Crystals of space group C2/m that contain selenium: bulk modulus, minimum optical phonon frequency, density and longitudinal speed of sound

We run VASP 6.6.1 with PBEsol on 12 crystals of space group C2/m that contain selenium and report their calculated bulk modulus, minimum optical phonon frequency, density and longitudinal speed of sound in the table.

```
crystal,bulk modulus (GPa),min. optical phonon at Γ (cm⁻¹),density (g/cm³),longitudinal speed of sound (km/s)
LiAsSe2,30,67,4.87,3.389
Pb4TeSe2S,52,33,8.25,3.306
Pb4TeSeS2,54,35,8.11,3.392
Mg2ZnCdSe4,70,51,5.52,4.611
Sr2PtSeO6,64,89,6.10,4.150
Ba2Bi2Se3O2,42,50,6.79,3.274
KHgSe,26,45,5.84,2.557
Sb4Te5Se,37,39,6.53,3.243
Mg5ZnSe6,68,58,4.59,5.207
Tl2BiSbSe4,44,39,7.79,3.101
Pb4Te2SeS,50,38,8.25,3.273
Pb2SeS,57,38,8.07,3.491
```

- The minimum optical phonon frequency reaches its maximum for Sr2PtSeO6 (89 cm⁻¹) and its minimum for Pb4TeSe2S (33 cm⁻¹).
- Crystals with a higher density mostly have a lower minimum optical phonon frequency.
- An exception is Sr2PtSeO6, whose density of 6.10 g/cm³ is higher than that of Mg2ZnCdSe4 (5.52 g/cm³), while its minimum optical phonon frequency, 89 cm⁻¹, is higher than that of Mg2ZnCdSe4, 51 cm⁻¹.
- Averaged over the 4 crystals that contain lead, the minimum optical phonon frequency comes to 36 cm⁻¹, against 55 cm⁻¹ for the rest.

Such calculations cannot settle whether each crystal here can be made, and a few of them exist only on paper.